**Computed change in volume per atom, density of states near the Fermi level and distance to the site's neighbours of selected point defects in crystals that contain cobalt**

This section collects change in volume per atom, density of states near the Fermi level and distance to the site's neighbours for 6 point defects in crystals that contain cobalt. All values are my own AM05 results from VASP.

```
crystal   crystal structure    defect  change in volume (%)  DOS within 0.4 eV of the Fermi level (states/eV per atom)  mean distance to neighbours (Å)
CoNiSi4                R-3m  6.25% Ge                  0.98                                                      0.200                            2.344
CoSi2              fluorite    25% Pd                  5.61                                                      0.306                            2.433
Ga4FeCo3             P4/mmm    25% Al                 -0.22                                                      0.673                            2.464
FeCo2Ni              P4/mmm    25% Zn                  0.76                                                      1.105                            2.485
CoRu2Mo              P4/mmm    25% Ti                 -0.15                                                      0.939                            2.641
Al2CoCu              P4/mmm    25% Mn                 -0.50                                                      0.481                            2.659
```

As a rule, a larger distance to the site's neighbours goes with a smaller change in volume per atom here, with some exceptions. CoSi2 with 25% Pd and CoNiSi4 with 6.25% Ge go against this: CoSi2 with 25% Pd has the larger distance to the site's neighbours of the two (2.433 Å against 2.344 Å), yet its change in volume per atom is larger (5.61 % against 0.98 %).